### Computed volume per atom and density for crystals that contain indium

The following table summarizes the volume per atom and density of 15 crystals that contain indium, as calculated with VASP 6.6.1 at the PBE level. No calculation is involved in the mean atomic mass, which is fixed by the formula of each compound.

\begin{tabular}{lrrr}
\hline
crystal & mean atomic mass (u) & volume per atom (Å³) & density (g/cm³) \\
\hline
In2Ge2O7 (C2/m) & 44.26 & 13.5 & 5.45 \\
InTe4 (P4/mmm) & 125.04 & 36.5 & 5.69 \\
AlIn3N2 (P-6m2) & 66.58 & 22.1 & 5.01 \\
InW2O6 (Fm-3m) & 64.28 & 13.4 & 7.97 \\
GaIn3P2 (P6/mmm) & 79.36 & 33.5 & 3.94 \\
AlIn3Sb2N2 (P4mm) & 80.37 & 22.0 & 6.06 \\
InSb3 (Cu3Au type) & 120.03 & 27.8 & 7.16 \\
In2P3 (R-3c) & 64.51 & 25.0 & 4.29 \\
In6O (R-3) & 100.70 & 24.4 & 6.86 \\
In4O (I-43m) & 95.06 & 27.4 & 5.77 \\
In2PtSe5 (P3m1) & 102.45 & 26.9 & 6.33 \\
InHgSe2 (I4/mcm) & 118.34 & 27.2 & 7.22 \\
CsIn2 (fluorite) & 120.85 & 51.1 & 3.93 \\
In4PtSe (Cmmm) & 122.22 & 29.4 & 6.90 \\
Al3InN4 (Pmn2\_1) & 31.47 & 11.8 & 4.44 \\
\hline
\end{tabular}

Of all entries, CsIn2 shows the largest volume per atom (51.1 Å³) and Al3InN4 the smallest (11.8 Å³). Crystals with a larger volume per atom tend to have a higher mean atomic mass as well.

A deviation is observed for GaIn3P2 compared with In2PtSe5. Its volume per atom is larger (33.5 Å³ against 26.9 Å³), but its mean atomic mass (79.36 u) is lower than that of In2PtSe5 (102.45 u). The mean volume per atom amounts to 18.6 Å³ for the 3 crystals that contain aluminium and to 28.0 Å³ for the others.